# The density, minimum direct gap and effective hole mass of crystals of space group I4mm

The following table lists 9 crystals of space group I4mm together with their density, minimum direct gap and effective hole mass, values that were obtained from PBEsol calculations carried out in VASP. It should be kept in mind that the mean atomic mass is determined by the formula and is not an outcome of the calculations.

| crystal | density (g/cm³) | mean atomic mass (u) | minimum direct gap (eV) | hole mass (mₑ) |
|---|---|---|---|---|
| YMgGaO4 | 5.17 | 35.28 | 3.435 | 1.488 |
| LaScZnO4 | 5.95 | 44.75 | 1.463 | 0.705 |
| BaLaScO4 | 6.04 | 55.03 | 3.017 | 1.387 |
| Sr3HfTiO7 | 6.09 | 50.10 | 2.099 | 1.380 |
| LaLuMgSe4 | 6.27 | 93.44 | 1.477 | 0.583 |
| Hg2IBr | 7.85 | 152.00 | 2.140 | 0.610 |
| Pb5TeSe2S2 | 8.06 | 138.57 | 0.340 | 0.201 |
| LaAlPbO4 | 8.12 | 62.44 | 2.334 | 0.626 |
| HfTiPb3O7 | 9.43 | 80.00 | 1.636 | 0.621 |

There is a general tendency for the mean atomic mass to increase along with the density: a higher density usually goes together with a higher mean atomic mass. An exception can be seen in HfTiPb3O7 compared with Hg2IBr, since HfTiPb3O7 has a higher density (9.43 g/cm³ as opposed to 7.85 g/cm³) but a lower mean atomic mass (80.00 u as opposed to 152.00 u).

The atoms of Hg2IBr are heavier than those of HfTiPb3O7, yet Hg2IBr is the less dense of the two. The explanation lies in the volume per atom, which amounts to 32.1 Å³ in Hg2IBr as against 14.1 Å³ in HfTiPb3O7. Of all the crystals listed, HfTiPb3O7 shows the highest density (9.43 g/cm³), while the lowest density belongs to YMgGaO4 (5.17 g/cm³).

Calculations like these leave open whether all of the crystals can be produced, and a number of them have so far existed only on paper.